The table below listed the refractive index and effective electron mass of 11 crystals of space group R-3m that contain oxygen, all calculated with r2SCAN in the unnamed code.

<table>
<tr><th>crystal</th><th>long-wavelength refractive index</th><th>electron mass (mₑ)</th></tr>
<tr><td>YAuO2</td><td>2.263</td><td>0.415</td></tr>
<tr><td>GaCuO2</td><td>2.339</td><td>0.488</td></tr>
<tr><td>Sr3Ta2O8</td><td>1.826</td><td>0.438</td></tr>
<tr><td>AlCuO2</td><td>2.292</td><td>0.718</td></tr>
<tr><td>AgBiO2</td><td>2.448</td><td>0.445</td></tr>
<tr><td>LaCuO2</td><td>2.138</td><td>0.742</td></tr>
<tr><td>LiAlO2</td><td>1.706</td><td>0.523</td></tr>
<tr><td>YAgO2</td><td>2.145</td><td>0.614</td></tr>
<tr><td>Ba3Ta2O8</td><td>1.860</td><td>0.440</td></tr>
<tr><td>Ca3Ta2O8</td><td>1.845</td><td>0.463</td></tr>
<tr><td>Cs2Pb2O3</td><td>2.090</td><td>0.342</td></tr>
</table>

Knowing the refractive index of a crystal in this set did not tell us much about its effective electron mass.